This table collects calculated density of states near the Fermi level and work function for 13 films with (110) faces that contain platinum, obtained with PBEsol as implemented in GPAW.

```json
[
  {"crystal": "Zr4Zn2PdPt(110)", "crystal structure": "–", "film": "10 Å, Pt at the surface", "DOS within 0.2 eV of the Fermi level (states/eV per atom)": 1.2, "work function (eV)": 4.4},
  {"crystal": "AuPt(110)", "crystal structure": "–", "film": "8 Å, Au at the surface", "DOS within 0.2 eV of the Fermi level (states/eV per atom)": 0.9, "work function (eV)": 5.6},
  {"crystal": "MnFePt2(110)", "crystal structure": "–", "film": "8 Å, Mn at the surface", "DOS within 0.2 eV of the Fermi level (states/eV per atom)": 0.9, "work function (eV)": 4.8},
  {"crystal": "CuPtO2(110)", "crystal structure": "Pmna", "film": "6.6 Å", "DOS within 0.2 eV of the Fermi level (states/eV per atom)": 0.7, "work function (eV)": 5.1},
  {"crystal": "Y3Mg2CdPt3(110)", "crystal structure": "–", "film": "8 Å, Mg at the surface", "DOS within 0.2 eV of the Fermi level (states/eV per atom)": 0.6, "work function (eV)": 3.8},
  {"crystal": "Al2Ni3Pt(110)", "crystal structure": "–", "film": "12 Å, Pt at the surface", "DOS within 0.2 eV of the Fermi level (states/eV per atom)": 0.6, "work function (eV)": 5.3},
  {"crystal": "Mn2PdPt(110)", "crystal structure": "Pmmm", "film": "6.6 Å", "DOS within 0.2 eV of the Fermi level (states/eV per atom)": 0.5, "work function (eV)": 4.7},
  {"crystal": "Al2Pt(110)", "crystal structure": "antifluorite", "film": "8.3 Å", "DOS within 0.2 eV of the Fermi level (states/eV per atom)": 0.4, "work function (eV)": 4.5},
  {"crystal": "NiPtSi(110)", "crystal structure": "half-Heusler", "film": "9.7 Å", "DOS within 0.2 eV of the Fermi level (states/eV per atom)": 0.4, "work function (eV)": 5.1},
  {"crystal": "AlPt2Si(110)", "crystal structure": "–", "film": "9 Å, Si at the surface", "DOS within 0.2 eV of the Fermi level (states/eV per atom)": 0.4, "work function (eV)": 5.0},
  {"crystal": "AlPt5Si4(110)", "crystal structure": "–", "film": "8 Å, Al at the surface", "DOS within 0.2 eV of the Fermi level (states/eV per atom)": 0.4, "work function (eV)": 4.5},
  {"crystal": "AlGa5Pt6(110)", "crystal structure": "–", "film": "10 Å, Al at the surface", "DOS within 0.2 eV of the Fermi level (states/eV per atom)": 0.4, "work function (eV)": 4.6},
  {"crystal": "PtSi(110)", "crystal structure": "–", "film": "8 Å, Si at the surface", "DOS within 0.2 eV of the Fermi level (states/eV per atom)": 0.4, "work function (eV)": 4.8}
]
```

No clear connection between density of states near the Fermi level and work function appears in these data. For work function, the extremes are AuPt(110) with 5.6 eV and Y3Mg2CdPt3(110) with 3.8 eV.